This table holds calculated outward shift of the neighbours and maximum shift of a host atom for 12 point defects in crystals that contain germanium. The calculations used PBEsol and were run in GPAW.

| crystal | crystal structure | defect | mean outward shift of neighbours (Å) | max. shift of a host atom (Å) |
|---|---|---|---|---|
| Si4Ge | R3m | Ge vacancy (site 2 of 2), cell of 29 atoms | -0.4 | 0.66 |
| Ge5Sn | Cm | Sn vacancy (site 1 of 2), cell of 35 atoms | -0.5 | 0.65 |
| In2GeTe4 | – | In vacancy, sheet, cell of 27 atoms | -0.2 | 0.49 |
| Ge7Pb | P3m1 | Ge vacancy (site 2 of 7), cell of 31 atoms | -0.4 | 0.46 |
| SiGe9 | R3m | Ge vacancy (site 5 of 9), cell of 29 atoms | -0.4 | 0.44 |
| SiGe7 | Cmm2 | Ge vacancy (site 3 of 5), cell of 31 atoms | -0.4 | 0.39 |
| SiGe5N8 | I-4 | N vacancy (next to 3 Ge), cell of 27 atoms | -0.1 | 0.22 |
| Si2GeN4 | Cc | Si vacancy (site 1 of 2), cell of 27 atoms | 0.1 | 0.21 |
| Ta2W2Si5Ge3 | Pm | Ta vacancy (next to 3 Ge and 7 Si), cell of 23 atoms | -0.1 | 0.19 |
| K2GeF6 | P-3m1 | K vacancy, cell of 26 atoms | 0.0 | 0.18 |
| Si3Ge | Cmcm | Si-on-Ge antisite, cell of 32 atoms | 0.0 | 0.04 |
| Mg2Ge | antifluorite | Ge-on-Mg antisite, cell of 24 atoms | 0.0 | 0.01 |

The largest maximum shift of a host atom in the table belongs to the Ge vacancy in Si4Ge (0.66 Å), the smallest to the Ge-on-Mg antisite in Mg2Ge (0.01 Å). The maximum shift of a host atom and the outward shift of the neighbours tend to move in opposite directions in this set. An exception to this is the In vacancy in In2GeTe4. Its maximum shift of a host atom (0.49 Å) is larger than that of the Ge vacancy in SiGe7 (0.39 Å), yet its outward shift of the neighbours (-0.2 Å) is larger than the -0.4 Å of the Ge vacancy in SiGe7.